## Crystals of space group P3m1 that contain carbon compared by volume per atom, density of states near the Fermi level and formation energy

We calculated the volume per atom, density of states near the Fermi level and formation energy of 6 crystals of space group P3m1 that contain carbon with PBEsol in CP2K, and the results are listed below.

```
crystal,volume per atom (Å³),DOS within 0.2 eV of the Fermi level (states/eV per atom),formation energy (eV/atom)
Ti2MoCN2,9.7,0.452,-1.25
Hf2MoCN2,11.1,0.364,-1.33
Zr2MoCN2,11.5,0.400,-1.24
TiAl2W3C2,13.1,0.426,-0.28
TaC,13.6,0.466,-0.11
Si2Ge3C,18.5,0.144,0.43
```

The formation energy and the volume per atom mostly go up together in this table: a higher formation energy usually comes with a larger volume per atom. Not all crystals follow this pattern. The formation energy is higher for Ti2MoCN2 (-1.25 eV/atom) than for Hf2MoCN2 (-1.33 eV/atom), whereas the volume per atom of Ti2MoCN2 (9.7 Å³) is smaller than that of Hf2MoCN2 (11.1 Å³).

The volume per atom ranges from 9.7 Å³ for Ti2MoCN2 up to 18.5 Å³ for Si2Ge3C. Taking the 3 crystals that contain molybdenum on their own, their volume per atom averages 10.8 Å³. For the remaining crystals the mean is 15.1 Å³. Swapping one element for the next heavier one in its group does not change the volume per atom consistently, as this series shows: Ti2MoCN2 9.7 Å³, Zr2MoCN2 11.5 Å³, Hf2MoCN2 11.1 Å³.